Maximum shift of a host atom, defect formation energy and outward shift of the neighbours for a set of point defects in crystals that contain aluminium

Listed here are 8 point defects in crystals that contain aluminium with their maximum shift of a host atom, defect formation energy and outward shift of the neighbours, each obtained from a PET-OMat-S calculation in UPET.

| crystal | crystal structure | defect | max. shift of a host atom (Å) | defect formation energy (eV) | mean outward shift of neighbours (Å) |
|---|---|---|---|---|---|
| ScAlGaInN4 | P2/m | Sc-on-In antisite, cell of 32 atoms | 0.1 | −4.645 | −0.041 |
| Al3InSb4 | Amm2 | Al-on-In antisite, cell of 32 atoms | 0.1 | −0.165 | −0.122 |
| Al2Si | CdI2 type | Si vacancy, cell of 26 atoms | 0.3 | −0.009 | −0.118 |
| Al8Cu3Pt | C222 | Cu vacancy (site 2 of 3), cell of 35 atoms | 0.1 | 0.761 | −0.062 |
| Al2In5P5N2 | Imm2 | P vacancy (site 5 of 5), cell of 27 atoms | 0.3 | 1.605 | −0.215 |
| AlGa2InAs4 | Pm | As vacancy (next to 3 Ga and 1 In), cell of 31 atoms | 0.9 | 2.292 | −0.160 |
| ScAl2GaN4 | Pm | N vacancy (next to 1 Al, 1 Ga and 2 Sc), cell of 31 atoms | 0.2 | 2.911 | −0.089 |
| Al3Ga2SbAs4 | R3m | As vacancy (site 1 of 4), cell of 29 atoms | 0.5 | 3.108 | −0.182 |

At −0.041 Å, the outward shift of the neighbours of the Sc-on-In antisite in ScAlGaInN4 is the largest in the set, while the P vacancy in Al2In5P5N2 comes lowest with −0.215 Å. Where the outward shift of the neighbours is larger, the maximum shift of a host atom is usually smaller. The trend does not hold for the As vacancy in AlGa2InAs4 and the P vacancy in Al2In5P5N2. Although the As vacancy in AlGa2InAs4 has the larger outward shift of the neighbours (−0.160 Å against −0.215 Å), its maximum shift of a host atom is larger: 0.9 Å against 0.3 Å. In these results, defects are neutral and energies refer to atoms exchanged with the pure elements.